**Calculated maximum atomic spin moment, gap between filled and empty levels and defect formation energy of fluorine vacancies in crystals that contain fluorine**

We have now completed PBE calculations in VASP for 10 fluorine vacancies in crystals that contain fluorine, and the table below gives the resulting maximum atomic spin moment, gap between filled and empty levels and defect formation energy for each of them.

```
crystal    crystal structure                                              defect  max. spin moment of an atom (μB)  gap between filled and empty levels (eV)  defect formation energy (eV)
CaZnF4                I4_1/a                         F vacancy, cell of 23 atoms                             0.270                                       0.3                         5.349
LuF3                   P-3c1  F vacancy (next to 6 F and 3 Lu), cell of 23 atoms                             0.193                                       0.6                         6.043
Li2TiF6             P4_2/mnm           F vacancy (site 2 of 2), cell of 35 atoms                             0.409                                       0.0                         4.851
BaSn2PbF8                  –    F vacancy (site 3 of 4), sheet, cell of 23 atoms                             0.124                                       0.2                         4.982
MgF2                    Imma           F vacancy (2-fold site), cell of 23 atoms                             0.057                                       0.7                         6.512
CrF3                    R-3c                         F vacancy, cell of 31 atoms                             3.189                                       0.0                         4.486
CaF2                fluorite                         F vacancy, cell of 23 atoms                             0.043                                       0.6                         6.571
BaSrF4                  R-3m           F vacancy (4-fold site), cell of 23 atoms                             0.052                                       0.4                         6.443
Rb2SnF6                  P-3                         F vacancy, cell of 26 atoms                             0.355                                       0.6                         4.421
AgHF2                   R-3m                         F vacancy, cell of 51 atoms                             0.126                                       0.1                         3.807
```

The largest maximum atomic spin moment in the table belongs to the F vacancy in CrF3 (3.189 μB), and the smallest to the F vacancy in CaF2 (0.043 μB). As the defect formation energy becomes higher, the maximum atomic spin moment generally becomes smaller, though a few crystals may depart from this pattern.

The comparison between the F vacancy in Li2TiF6 and the F vacancy in AgHF2 runs the other way. Although the defect formation energy of the F vacancy in Li2TiF6 is higher, at 4.851 eV against 3.807 eV, its maximum atomic spin moment is larger, at 0.409 μB against 0.126 μB. The F vacancy in LuF3 and the F vacancy in BaSn2PbF8 form a further exception: the F vacancy in LuF3 has the higher defect formation energy of the two (6.043 eV against 4.982 eV), yet its maximum atomic spin moment of 0.193 μB is larger than the 0.124 μB of the F vacancy in BaSn2PbF8. Although the defect formation energy of the F vacancy in CrF3 (4.486 eV) is very close to that of the F vacancy in Rb2SnF6 (4.421 eV), the two differ clearly in maximum atomic spin moment, with 3.189 μB against 0.355 μB.

Each defect is treated as neutral, and its energy is calculated for atoms exchanged with the pure elements.